Using the unnamed code and PBE, we calculated the degree of spin polarisation near the Fermi level and lattice parameter a for 6 crystals of space group F-43m that contain cobalt, and the table shows the results.

| crystal | degree of spin polarisation (%) | a (Å) |
|---|---|---|
| Mn2CoSi | 99.55 | 5.62 |
| FeCoPd2 | 68.64 | 6.05 |
| FeCoNi2 | 70.76 | 5.64 |
| FeCoPt2 | 49.82 | 6.10 |
| Mn2FeCo | 66.55 | 5.67 |
| TiNbCo4 | 10.73 | 6.69 |

Of all the crystals here, TiNbCo4 has the largest lattice parameter a (6.69 Å) and Mn2CoSi the smallest (5.62 Å). There is a clear tendency here for a higher degree of spin polarisation near the Fermi level to come with a smaller lattice parameter a. Not every crystal fits. FeCoPd2 has a degree of spin polarisation near the Fermi level of 68.64 % and Mn2FeCo one of 66.55 %, so the degree of spin polarisation near the Fermi level of FeCoPd2 is higher. Yet the lattice parameter a of FeCoPd2 is larger: 6.05 Å against 5.67 Å. The series FeCoNi2 5.64 Å, FeCoPd2 6.05 Å, FeCoPt2 6.10 Å changes just one element, moving down a group, and the lattice parameter a increases at every step.